# Lattice parameter b, density and lattice parameter a of crystals of space group Pm that contain nitrogen

This report covers 8 crystals of space group Pm that contain nitrogen. Their lattice parameter b, density and lattice parameter a were obtained from TPSS calculations carried out with VASP.

| crystal | b (Å) | density (g/cm³) | a (Å) |
|---|---|---|---|
| Ga5InN6 | 3.257 | 6.2 | 5.659 |
| Al2Ga3InN6 | 3.223 | 5.4 | 5.596 |
| Al3Ga2InN6 | 3.208 | 5.0 | 5.560 |
| Al4GaInN6 | 3.189 | 4.5 | 5.535 |
| AlGaIn2N4 | 3.354 | 5.9 | 5.521 |
| Al5InN6 | 3.170 | 4.1 | 5.506 |
| Nb2W3C2N3 | 2.858 | 12.5 | 5.081 |
| Ta2W3C2N3 | 2.857 | 15.4 | 5.060 |

- In the lattice parameter a column the two ends are Ga5InN6 and Ta2W3C2N3: Ga5InN6 has the largest lattice parameter a with 5.659 Å, and Ta2W3C2N3 the smallest lattice parameter a with 5.060 Å.
- Crystals with a larger lattice parameter b tend to have a larger lattice parameter a as well, though this is not a strict rule.
- Compare AlGaIn2N4 with Al2Ga3InN6. Although AlGaIn2N4 has a larger lattice parameter b (3.354 Å versus 3.223 Å), its lattice parameter a is smaller (5.521 Å versus 5.596 Å).
- The mean lattice parameter a is 5.574 Å among the 5 crystals that contain gallium and 5.216 Å among the rest.

Whether a given crystal can be made is outside what these calculations reveal, and a few of those listed exist only on paper.